Calculated elastic constant C11 and longitudinal speed of sound for crystals that contain platinum

The table below lists elastic constant C11 and longitudinal speed of sound for 18 crystals that contain platinum, all calculated with MACE-MPA-0 in MACE 0.3.16.

| crystal | structure | C11 (GPa) | longitudinal speed of sound (km/s) |
|---|---|---|---|
| Co3NiPtRu5 | P4mm | 448.9 | 6.060 |
| Ti2Co3Pt3 | R-3m | 433.9 | 5.595 |
| TiPt3 | Cu3Au type | 370.4 | 4.829 |
| Fe2Ni3Pt | P4/mmm | 323.9 | 5.236 |
| NbPt3 | Cu3Au type | 321.6 | 4.344 |
| Fe6NiPt | P4/mmm | 319.3 | 5.385 |
| CoCu3Pt2 | P3m1 | 311.1 | 4.579 |
| FeNi6Pt | Fm-3m | 293.5 | 5.674 |
| FeCoNiPt | P4/mmm | 293.4 | 5.366 |
| LiMgPt4 | P-6 | 262.3 | 3.874 |
| Ni6Pt2Si3Ge | P3m1 | 255.3 | 4.082 |
| LaZnPt2 | P6_3/mmc | 199.6 | 3.736 |
| AlCuPt | P3m1 | 197.9 | 4.387 |
| Cu3Pt | Cu3Au type | 192.7 | 4.320 |
| CuAgPt2 | P4/mmm | 192.1 | 3.801 |
| PtGeAs | half-Heusler | 165.7 | 3.986 |
| Pt2IN | P-4m2 | 102.3 | 2.878 |
| Pt3PO4F3 | R3 | 34.1 | 2.733 |

There is a tendency for longitudinal speed of sound and elastic constant C11 to rise together: where the longitudinal speed of sound is higher, the elastic constant C11 is usually higher too. FeNi6Pt goes against this: its longitudinal speed of sound is higher than that of TiPt3 (5.674 km/s against 4.829 km/s), yet its elastic constant C11 is lower, 293.5 GPa against 370.4 GPa. There is also a mismatch between FeCoNiPt and NbPt3. With 5.366 km/s, FeCoNiPt has a higher longitudinal speed of sound than NbPt3 at 4.344 km/s, and still the elastic constant C11 of FeCoNiPt, 293.4 GPa, is lower than the 321.6 GPa found for NbPt3. Of all entries, Co3NiPtRu5 shows the highest elastic constant C11, 448.9 GPa, and Pt3PO4F3 the lowest, 34.1 GPa.